# Computed mean nearest-neighbour distance and surface energy for films that contain oxygen

Using UPET 0.3.1 at the PET-OMat-S level, we obtained the mean nearest-neighbour distance and surface energy of 8 films that contain oxygen, as listed below.

| crystal | crystal structure | film | mean nearest-neighbour distance (Å) | surface energy (J/m²) |
|---|---|---|---|---|
| Ta2O5(010) | Cmmm | 13.1 Å | 1.9430 | 0.628 |
| SiO2(100) | I4_1/amd | 3.5 Å | 1.6917 | 0.780 |
| CaAl2O4(010) | P2_1/m | 7.5 Å | 1.9495 | 0.891 |
| TiO2(100) | Pbcn | 6.8 Å | 1.8491 | 1.058 |
| MgZnO2(11-20) | P3m1 | 6.6 Å | 1.9292 | 1.120 |
| LiAlO2(001) | P4_12_12 | 6.3 Å | 1.7462 | 1.550 |
| Mg2ZnO3(001) | Immm | 17.9 Å | 2.0924 | 2.010 |
| IrO2(001) | rutile | 4.7 Å | 1.9027 | 2.455 |

In the present data, surface energy and mean nearest-neighbour distance vary largely independently of each other. At 2.0924 Å, the mean nearest-neighbour distance of Mg2ZnO3(001) is the largest in the table. That of SiO2(100), 1.6917 Å, is the smallest.